The table below lists the maximum shift of a host atom and maximum atomic spin moment of 12 point defects in crystals that contain boron, all calculated with PBEsol in VASP.

| crystal | crystal structure | defect | max. shift of a host atom (Å) | max. spin moment of an atom (μB) |
|---|---|---|---|---|
| MnCrB2 | Amm2 | Cr vacancy, cell of 23 atoms | 0.1 | 1.32 |
| Na3BN2 | P2_1/c | N interstitial, cell of 25 atoms | 0.4 | 0.33 |
| AlInBN3 | Cm | N vacancy (site 5 of 6), cell of 35 atoms | 0.2 | 0.10 |
| Li3BS3 | Pnma | Li vacancy (site 2 of 2), cell of 27 atoms | 0.1 | 0.17 |
| AlInB4N6 | Cm | B vacancy (site 4 of 4), cell of 35 atoms | 0.3 | 0.26 |
| NbFeB | P-62m | B vacancy (6-fold site), cell of 26 atoms | 0.1 | 0.32 |
| Fe2B | I4/mcm | Fe vacancy, cell of 23 atoms | 0.1 | 2.04 |
| CoNiB | Fmmm | Ni vacancy, −2.4% biaxial strain in the (100) plane, cell of 23 atoms | 0.2 | 0.65 |
| B3SbAs2 | P3m1 | As vacancy (site 1 of 2), cell of 23 atoms | 0.9 | 0.30 |
| Al3BN4 | P-42m | Al vacancy (site 2 of 2), +2.4% biaxial strain in the (001) plane, cell of 31 atoms | 0.2 | 0.42 |
| Al3GaB2N6 | Cm | N vacancy (site 6 of 6), cell of 35 atoms | 0.3 | 0.19 |
| FeNiB2 | C2/m | N interstitial, cell of 25 atoms | 0.3 | 0.80 |

The maximum shift of a host atom and the maximum atomic spin moment don't appear to be related in any obvious way here. The Fe vacancy in Fe2B has the largest maximum atomic spin moment in the table (2.04 μB), and the N vacancy in AlInBN3 has the smallest maximum atomic spin moment (0.10 μB). The 3 crystals that contain iron have a mean maximum atomic spin moment of 1.05 μB. The rest come to 0.42 μB.